### Density and volume per atom of crystals that contain arsenic

Calculated values of density and volume per atom for 16 crystals that contain arsenic follow. Method: SevenNet-0+D3(BJ), program: SevenNet 0.13.0. The mean atomic mass is not a calculated result. It follows from the formula.

| crystal | structure | density (g/cm³) | mean atomic mass (u) | volume per atom (Å³) |
|---|---|---|---|---|
| Ga2In2SbAs2P | C2 | 5.342 | 84.0 | 26.10 |
| RhAsTe | P2_13 | 8.689 | 101.8 | 19.46 |
| Bi3As5O12 | P1 | 6.091 | 59.7 | 16.27 |
| NbAsO5 | Pnma | 3.606 | 35.4 | 16.30 |
| Al5As2P3 | R3m | 2.960 | 37.8 | 21.19 |
| AsF5 | I4/m | 3.379 | 28.3 | 13.92 |
| AlAs | zinc blende | 3.720 | 51.0 | 22.75 |
| GaAs | zinc blende | 5.246 | 72.3 | 22.89 |
| AlGa3In2As6 | P3m1 | 5.129 | 76.3 | 24.70 |
| GaAlAs2 | P-4m2 | 4.485 | 61.6 | 22.82 |
| AlIn2AsN2 | Cm | 5.665 | 59.9 | 17.57 |
| SrInAs | P3m1 | 5.290 | 92.5 | 29.02 |
| Sb2As2Te3Se3 | Cm | 6.298 | 101.3 | 26.71 |
| Na3As | Fm-3m | 2.782 | 36.0 | 21.47 |
| Ga5As3P2 | R3m | 4.860 | 63.5 | 21.71 |
| TaNbAs2O10 | Pmc2_1 | 4.278 | 41.7 | 16.18 |

Crystals with a higher mean atomic mass mostly have a higher density as well. AlGa3In2As6 and Bi3As5O12 go against this: AlGa3In2As6 has the higher mean atomic mass (76.3 u against 59.7 u), yet its density is lower, 5.129 g/cm³ against 6.091 g/cm³. AlGa3In2As6 has the heavier atoms but is the less dense of the two. Its atoms take up more room: 24.70 Å³ per atom against 16.27 Å³ for Bi3As5O12. Density is mean atomic mass over volume per atom, so the larger volume outweighs the extra mass. GaAs is another exception. Its mean atomic mass is higher than that of AlIn2AsN2 (72.3 u against 59.9 u), yet its density is lower than that of AlIn2AsN2 (5.246 g/cm³ against 5.665 g/cm³). The heavier atoms of GaAs do not make it denser than AlIn2AsN2. Each atom in GaAs occupies 22.89 Å³, against 17.57 Å³ in AlIn2AsN2, and density is mean atomic mass over volume per atom. Similar mean atomic mass does not mean similar density: RhAsTe and Sb2As2Te3Se3 have 101.8 u and 101.3 u, yet 8.689 g/cm³ and 6.298 g/cm³.